Minimum direct gap and surface energy computed for films with (100) faces that contain sulfur

The table below lists the minimum direct gap and surface energy of 11 films with (100) faces that contain sulfur, all calculated with PBEsol in Quantum ESPRESSO 7.5.

```
crystal	crystal structure	film	minimum direct gap (eV)	surface energy (J/m²)
Pb4TeSe2S(100)	I4/mmm	15.4 Å	0.301	0.240
In2SeS(100)	Pmn2_1	6.0 Å	0.753	0.600
Pb5Se3S2(100)	I4/mmm	8.5 Å	1.130	0.348
ScBS3(100)	I-4m2	3.4 Å	1.149	0.511
Cd5Se2S3(100)	I-4m2	8.4 Å	1.425	0.379
Zn2HgSeS2(100)	Imm2	7.9 Å	1.499	0.344
Ag2GeS3(100)	Cmc2_1	5.8 Å	1.534	0.216
CsTlP2S6(100)	Imm2	7.1 Å	1.772	0.088
ZnCd2SeS2(100)	Imm2	6.1 Å	1.789	0.448
MgZn3S4(100)	Pmn2_1	7.7 Å	2.814	0.488
MgZn2S3(100)	I-4m2	3.8 Å	2.951	0.461
```

We see no clear connection between the minimum direct gap and the surface energy among these crystals. Across the table, the surface energy ranges from 0.088 J/m² for CsTlP2S6(100) to 0.600 J/m² for In2SeS(100).